Crystals of space group R3 compared by shear modulus and bulk modulus

The table lists the shear modulus and bulk modulus of 9 crystals of space group R3, calculated with PBEsol in the unnamed plane-wave code.

```
crystal    shear modulus (GPa)  bulk modulus (GPa)
Hg6Se5S                   14.1                  52
Cd6Se5S                   15.3                  53
Zn6Se5S                   29.0                  67
Si13Sn                    57.3                  88
Lu2MgHfO6                 73.0                 148
ScGaO3                    79.7                 163
Sc2AlInO6                 81.7                 190
Sc2AlGaO6                 94.7                 205
Fe8Si7Ge                 143.5                 233
```

Sorting by shear modulus reproduces the order by bulk modulus exactly. The highest bulk modulus belongs to Fe8Si7Ge, at 233 GPa, and the lowest bulk modulus to Hg6Se5S, at 52 GPa.